### A table of point defects in crystals that contain oxygen and their gap between filled and empty levels and maximum atomic spin moment

Below you will find 7 point defects in crystals that contain oxygen, each with its gap between filled and empty levels and maximum atomic spin moment. These numbers were calculated, not measured: the method is rVV10, and the program is VASP 6.6.1. Before these calculations, the crystal structures had been relaxed with a different method, PBEsol.

| crystal | crystal structure | defect | gap between filled and empty levels (eV) | max. spin moment of an atom (μB) |
|---|---|---|---|---|
| HfGeO4 | Pmn2_1 | V-doped, cell of 24 atoms | 0.171 | 0.894 |
| SiO2 | P6_322 | 8.33% Sb | 0.458 | 0.232 |
| MgZn3O4 | I-42m | Ni-doped, cell of 32 atoms | 0.000 | 1.539 |
| GaInO3 | R32 | In vacancy, cell of 39 atoms | 0.033 | 0.393 |
| Y2TaNbO8 | C2 | F-doped, cell of 24 atoms | 0.092 | 0.559 |
| Sc2SnPbO6 | R3 | Sc vacancy (site 2 of 2), cell of 29 atoms | 0.000 | 0.193 |
| Si3GeO8 | Cmmm | N-doped, cell of 24 atoms | 0.624 | 0.543 |

If you compare the maximum atomic spin moment with the gap between filled and empty levels, no clear pattern shows up in this table.